The table below lists the calculated Young's modulus and maximum zone-centre phonon frequency without LO shift of 13 crystals of space group P2_1/m, obtained with MACE-MPA-0 in MACE 0.3.16.

| crystal | Young's modulus (GPa) | max. phonon at Γ, no LO shift (cm⁻¹) |
|---|---|---|
| MnMoS3 | 54.0 | 420.3 |
| CoCuAg | 118.5 | 231.4 |
| FeCo2Pd | 124.1 | 222.2 |
| Pd2SiGe | 132.1 | 300.4 |
| ZrHfPdP | 139.1 | 283.4 |
| Pt2SiGe | 152.1 | 351.9 |
| Ni2SiGe | 172.5 | 355.2 |
| CoPtSiGe | 188.5 | 345.4 |
| CoRuB2 | 218.3 | 581.9 |
| ZrTiSi2 | 233.0 | 375.6 |
| TiTaSi2 | 238.2 | 433.4 |
| PtIrSi2 | 238.7 | 409.1 |
| Nb2Cr2CN | 361.8 | 613.4 |

Young's modulus and maximum zone-centre phonon frequency without LO shift tend to move together here, a higher Young's modulus mostly coming with a higher maximum zone-centre phonon frequency without LO shift. CoPtSiGe runs against this trend. Its Young's modulus is higher than that of MnMoS3 (188.5 GPa against 54.0 GPa), yet its maximum zone-centre phonon frequency without LO shift is lower (345.4 cm⁻¹ against 420.3 cm⁻¹).

Moving one element down its group yields Ni2SiGe 355.2 cm⁻¹, Pd2SiGe 300.4 cm⁻¹, Pt2SiGe 351.9 cm⁻¹, but the maximum zone-centre phonon frequency without LO shift does not rise or fall consistently along it. The 3 crystals that contain palladium have a mean maximum zone-centre phonon frequency without LO shift of 268.7 cm⁻¹. The others average 411.8 cm⁻¹.